Computed net spin moment per atom and degree of spin polarisation near the Fermi level, crystals that contain platinum

Here we list 9 crystals that contain platinum together with their net spin moment per atom and degree of spin polarisation near the Fermi level. The values are results of PBEsol calculations that we run in FLEUR. We relax the crystal structures with PBE before these calculations. Unlike the other values, the mean atomic mass follows directly from the formula.

\begin{tabular}{lrrrr}
\hline
crystal & structure & mean atomic mass (u) & net moment per atom (μB) & degree of spin polarisation (\%) \\
\hline
Fe6NiPt & P4/mmm & 73.61 & 2.185 & 62.1 \\
Fe5Co4Pt & P4/mmm & 71.00 & 2.125 & 54.6 \\
Fe3Co2Pt & P-3m1 & 80.08 & 2.103 & 72.7 \\
AlCoPt & P3m1 & 93.67 & 0.261 & 36.3 \\
MnCoNiPt & Pmmm & 91.91 & 1.369 & 2.9 \\
Ni3Pt & Fm-3m & 92.79 & 0.441 & 44.3 \\
MnFeNiPt & Pmmm & 91.14 & 1.790 & 38.5 \\
FeNi6Pt & P4/mmm & 75.39 & 0.865 & 66.3 \\
MnFePt2 & I-4m2 & 125.24 & 1.825 & 20.7 \\
\hline
\end{tabular}

Crystals with a higher degree of spin polarisation near the Fermi level mostly have a lower mean atomic mass. One departure is seen for Fe3Co2Pt, whose degree of spin polarisation near the Fermi level of 72.7 % is higher than the 54.6 % of Fe5Co4Pt, while its mean atomic mass of 80.08 u is higher than the 71.00 u of Fe5Co4Pt. A further case is AlCoPt, which has a higher degree of spin polarisation near the Fermi level than MnCoNiPt (36.3 % and 2.9 %) but a mean atomic mass that is higher than the one for MnCoNiPt (93.67 u versus 91.91 u). The degree of spin polarisation near the Fermi level ranges from 2.9 % for MnCoNiPt to 72.7 % for Fe3Co2Pt.